Calculations with LDA in GPAW 26.7.0 were carried out for 15 point defects in crystals that contain sulfur. The table lists the resulting distance to the site's neighbours and change in volume per atom.

```
crystal,crystal structure,defect,mean distance to neighbours (Å),change in volume (%)
W2Te2SeS,P3m1,25% Sb,2.80,-0.682
Sn2SeS3,Cm,16.7% As,2.69,-3.168
Y4P2S3,P-6m2,"I-doped, cell of 27 atoms",2.89,1.930
GaIn3S4,P3m1,25% Cl,2.74,-2.417
CdS,rock salt,"Mn-doped, cell of 32 atoms",2.55,-1.018
NbWS4,P-6m2,25% Cl,2.47,0.309
Zr2Hf2Se5S3,P3m1,20% Cl,2.61,-2.170
Ge5Te3S2,Cm,6.67% Al,2.85,-0.479
Pb4Te2SeS,R3m,"As-doped, cell of 32 atoms",2.94,-0.259
TiSnS4,P-3m1,6.25% Cl,2.67,-0.590
Cr2CdS4,spinel,"Cu-doped, cell of 28 atoms",2.26,-3.305
AlAgS2,P3m1,12.5% Te,2.60,5.941
WMoTe3S,P3m1,16.7% I,2.81,0.679
Cd4Te2SeS,Pmm2,25% Ag,2.61,-3.657
MnCr2S4,I4_1/amd,"Bi-doped, cell of 28 atoms",2.57,5.642
```

- No clear relation between the change in volume per atom and the distance to the site's neighbours was found in this table.
- The mean change in volume per atom was −2.660 % among the 3 crystals that contain cadmium and 0.395 % among the rest.
- The change in volume per atom ranged from −3.657 % for Cd4Te2SeS with 25% Ag to 5.941 % for AlAgS2 with 12.5% Te.